# Films with (010) faces that contain nitrogen: density of states near the Fermi level, band gap, work function and surface energy

For 10 films with (010) faces that contain nitrogen, the density of states near the Fermi level, band gap, work function and surface energy were calculated with r2SCAN using GPAW. The results are given below.

| crystal | crystal structure | film | DOS within 0.2 eV of the Fermi level (states/eV per atom) | band gap (eV) | work function (eV) | surface energy (J/m²) |
|---|---|---|---|---|---|---|
| TaNbN2(010) | Pmm2 | 13.2 Å | 0.3 | 0.0 | 4.365 | 3.309 |
| Hf4CN(010) | Cmmm | 15.1 Å | 0.5 | 0.0 | 3.459 | 2.313 |
| Zr2NbCN2(010) | Imm2 | 9.1 Å | 0.3 | 0.0 | 2.597 | 1.552 |
| BaN2(010) | C2/c | 8.7 Å | 0.5 | 0.0 | 1.635 | 0.669 |
| Ti3MoN2(010) | Imm2 | 4.1 Å | 0.9 | 0.0 | 3.300 | 1.932 |
| HfTiN2(010) | Pmmn | 4.4 Å | 0.4 | 0.0 | 2.698 | 1.569 |
| ZrHf4N5(010) | Immm | 9.0 Å | 0.4 | 0.0 | 2.104 | 1.702 |
| Ta2MoCN2(010) | Amm2 | 13.6 Å | 0.4 | 0.0 | 4.486 | 3.552 |
| ScTi2N3(010) | Immm | 8.6 Å | 0.3 | 0.0 | 2.439 | 1.399 |
| Hf4NbC3N2(010) | Imm2 | 9.0 Å | 0.2 | 0.0 | 2.916 | 1.700 |

The surface energy and the work function generally rise together across the table. ZrHf4N5(010) and Zr2NbCN2(010) run against this tendency: ZrHf4N5(010) has the higher surface energy (1.702 J/m² against 1.552 J/m²), yet its work function is smaller (2.104 eV against 2.597 eV). Ta2MoCN2(010) shows the highest surface energy, 3.552 J/m², while BaN2(010) shows the lowest surface energy, 0.669 J/m².